This table gives the mean nearest-neighbour distances of 7 crystals of space group P4/mmm, as obtained from WC calculations carried out in GPAW 26.7.0. The column with the mean atomic mass contains no calculated values. These follow from the formula of each crystal.

| crystal | mean atomic mass (u) | mean nearest-neighbour distance (Å) |
|---|---|---|
| Sb | 121.76 | 3.05 |
| Cd2Rh | 109.24 | 2.71 |
| In2SbP | 95.59 | 2.88 |
| Ga2SbP | 73.05 | 2.71 |
| K2PdBr4 | 72.03 | 2.71 |
| Al2SbP | 51.67 | 2.70 |
| LaYAl2O6 | 37.78 | 2.01 |

Looking down the table, one sees that the mean atomic mass mostly follows the mean nearest-neighbour distance: crystals with a larger mean nearest-neighbour distance usually have a higher mean atomic mass. A comparison of In2SbP with Cd2Rh runs against this tendency: In2SbP has a larger mean nearest-neighbour distance (2.88 Å against 2.71 Å), and yet its mean atomic mass, 95.59 u, is lower than the 109.24 u of Cd2Rh. The mean nearest-neighbour distance hardly distinguishes Cd2Rh (2.71 Å) from Al2SbP (2.70 Å), but the mean atomic mass does: 109.24 u against 51.67 u. Consider Al2SbP 2.70 Å, Ga2SbP 2.71 Å, In2SbP 2.88 Å. Here one element is exchanged for the one below it in the same group, and each exchange raises the mean nearest-neighbour distance.